r2SCAN calculations in VASP 6.6.1 give the density and volume per atom of the 15 crystals of space group P6/mmm listed here. Unlike the other columns, the mean atomic mass comes from the formula alone.

| crystal | density (g/cm³) | volume per atom (Å³) | mean atomic mass (u) |
|---|---|---|---|
| ZrNb3B8 | 6.67 | 9.47 | 38.0 |
| ZrCo6Si6 | 6.65 | 11.78 | 47.2 |
| ZrAl2 | 4.48 | 17.93 | 48.4 |
| ScCo5 | 7.26 | 12.94 | 56.6 |
| Si2Sn | 4.78 | 20.26 | 58.3 |
| YCo5 | 7.73 | 13.73 | 63.9 |
| LaCo5 | 8.21 | 14.62 | 72.3 |
| Nb | 8.41 | 18.34 | 92.9 |
| LaPd5 | 10.05 | 18.47 | 111.8 |
| PtGe2 | 11.15 | 16.89 | 113.4 |
| Sn | 7.15 | 27.56 | 118.7 |
| BaSb2 | 5.75 | 36.64 | 127.0 |
| ScPt5 | 16.08 | 17.56 | 170.1 |
| AgBi2 | 10.29 | 28.29 | 175.3 |
| PtPb | 14.15 | 23.61 | 201.1 |

Of all entries, BaSb2 has the largest volume per atom (36.64 Å³) and ZrNb3B8 the smallest (9.47 Å³). Crystals with a higher mean atomic mass mostly have a larger volume per atom as well. Exceptions exist. For PtGe2, the mean atomic mass is 113.4 u and the volume per atom 16.89 Å³, for Si2Sn they are 58.3 u and 20.26 Å³, so the mean atomic mass of PtGe2 is higher while its volume per atom is smaller. The series ScCo5 12.94 Å³, YCo5 13.73 Å³, LaCo5 14.62 Å³ replaces one element by the next in its group, and each step raises the volume per atom. The 4 crystals that contain cobalt have a mean volume per atom of 13.27 Å³, the others one of 21.37 Å³.